We ran PBE+D3(BJ) calculations in CP2K on 15 crystals of space group P-4m2, and what you see in the table are the resulting formation energy, density and volume per atom. Keep in mind that the mean atomic mass comes from the formula, not from the calculations.

| crystal | formation energy (eV/atom) | density (g/cm³) | volume per atom (Å³) | mean atomic mass (u) |
|---|---|---|---|---|
| Hg6SeS5 | -0.2216 | 7.47 | 26.75 | 120.23 |
| Ba3Sr2Bi3 | -0.6658 | 6.10 | 41.35 | 151.77 |
| InBSb2 | 0.4234 | 5.92 | 25.90 | 92.29 |
| In2SbAs | -0.0989 | 5.54 | 31.93 | 106.58 |
| AlInB2Sb4 | 0.3761 | 5.48 | 24.65 | 81.31 |
| ZnSnAs2 | -0.1220 | 5.43 | 25.53 | 83.48 |
| In4As3P | -0.1869 | 5.29 | 28.04 | 89.38 |
| AlGaIn2Sb4 | -0.0749 | 5.24 | 32.22 | 101.67 |
| ZnGeAs2 | -0.0879 | 5.24 | 22.82 | 71.96 |
| AlBSb2 | 0.3214 | 4.98 | 23.44 | 70.33 |
| SiGeSn2 | 0.1159 | 4.97 | 28.23 | 84.53 |
| Zn2SeS | -0.7533 | 4.74 | 21.16 | 60.45 |
| GaAlN2 | -1.0138 | 4.71 | 11.00 | 31.18 |
| Al2SbAs | -0.2360 | 4.03 | 25.83 | 62.66 |
| Al2PN | -0.7819 | 2.80 | 14.68 | 24.74 |

A crystal with a larger volume per atom here usually also has a higher mean atomic mass, though it isn't a strict rule. Not every crystal fits, though. AlGaIn2Sb4 has a volume per atom of 32.22 Å³ against 26.75 Å³ for Hg6SeS5, but its mean atomic mass, at 101.67 u, is lower than the 120.23 u of Hg6SeS5. For volume per atom, the two ends are Ba3Sr2Bi3 at 41.35 Å³ and GaAlN2 at 11.00 Å³.